Below you'll find density and volume per atom for 14 crystals that contain gallium. These are calculated values. I used VASP with r2SCAN. The mean atomic mass only depends on the formula. It isn't one of the calculated values.

\begin{tabular}{lrrr}
\hline
crystal & density (g/cm³) & mean atomic mass (u) & volume per atom (Å³) \\
\hline
GaAlN2 (R-3m) & 5.9 & 31.2 & 8.83 \\
GaBAs2 (I-42d) & 5.4 & 57.6 & 17.75 \\
Ga3P2N (P3m1) & 4.6 & 47.5 & 17.20 \\
Ga4SbP3 (Pmm2) & 4.6 & 61.7 & 22.16 \\
GaSb3 (Fm-3m) & 7.1 & 108.8 & 25.27 \\
GaGe2 (P6/mmm) & 5.5 & 71.7 & 21.62 \\
Ga3SbAs2 (P3m1) & 5.4 & 80.1 & 24.82 \\
Ga3AlN4 (P1) & 5.4 & 36.5 & 11.13 \\
Ga2AsP (P1) & 4.7 & 61.3 & 21.46 \\
Ga3AsP2 (P3m1) & 4.5 & 57.7 & 21.06 \\
Ga3As2P (P3m1) & 4.9 & 65.0 & 21.88 \\
ZnGa2O4 (spinel) & 6.1 & 38.4 & 10.38 \\
Ga2SbP (P3m1) & 5.0 & 73.0 & 24.43 \\
GaInN2 (P3m1) & 6.5 & 53.1 & 13.51 \\
\hline
\end{tabular}

I see no clear link between density and volume per atom in this table. The density follows from two numbers. Divide the mean atomic mass in u by the volume per atom in Å³. Multiply by 1.6605 and you have g/cm³. GaGe2 and Ga3AlN4 have nearly the same density, 5.5 g/cm³ and 5.4 g/cm³. Their volumes per atom differ clearly: 21.62 Å³ against 11.13 Å³. The mean density is 4.7 g/cm³ for the 6 crystals that contain phosphorus. For all others it is 5.9 g/cm³. The density ranges from 4.5 g/cm³ for Ga3AsP2 to 7.1 g/cm³ for GaSb3.